### Exercise: comparing density of states near the Fermi level and mean nearest-neighbour distance across crystals of space group P4/nmm that contain arsenic

The values in the table are not measured but calculated: density of states near the Fermi level and mean nearest-neighbour distance for 13 crystals of space group P4/nmm that contain arsenic, obtained with PBEsol in GPAW. No calculation is needed for the mean atomic mass, which is determined by the formula alone.

| crystal | DOS within 0.2 eV of the Fermi level (states/eV per atom) | mean atomic mass (u) | mean nearest-neighbour distance (Å) |
|---|---|---|---|
| LiCoAs | 0.729 | 46.93 | 2.44 |
| MgCuAs | 0.064 | 54.26 | 2.58 |
| Co2As | 1.268 | 64.26 | 2.27 |
| NbSiAs | 0.197 | 65.30 | 2.60 |
| Cu2As | 0.323 | 67.34 | 2.45 |
| BaMgAsCl | 0.174 | 68.00 | 2.69 |
| ZnSbAsO | 0.147 | 69.52 | 2.40 |
| LaFeAsO | 0.486 | 71.42 | 2.33 |
| LaCoAsO | 0.341 | 72.19 | 2.33 |
| In2AsF | 0.307 | 80.89 | 2.60 |
| ZrAuSiAs | 0.219 | 97.80 | 2.71 |
| NaHgAs | 0.134 | 99.50 | 2.88 |
| CuAuAs | 0.361 | 111.81 | 2.47 |

The largest mean nearest-neighbour distance in the table is that of NaHgAs, at 2.88 Å. At the other end stands Co2As, with 2.27 Å. On the whole, the density of states near the Fermi level decreases as the mean nearest-neighbour distance increases. A case that runs against it is In2AsF, whose mean nearest-neighbour distance of 2.60 Å exceeds the 2.40 Å of ZnSbAsO, while its density of states near the Fermi level of 0.307 states/eV per atom is higher than the value for ZnSbAsO, 0.147 states/eV per atom.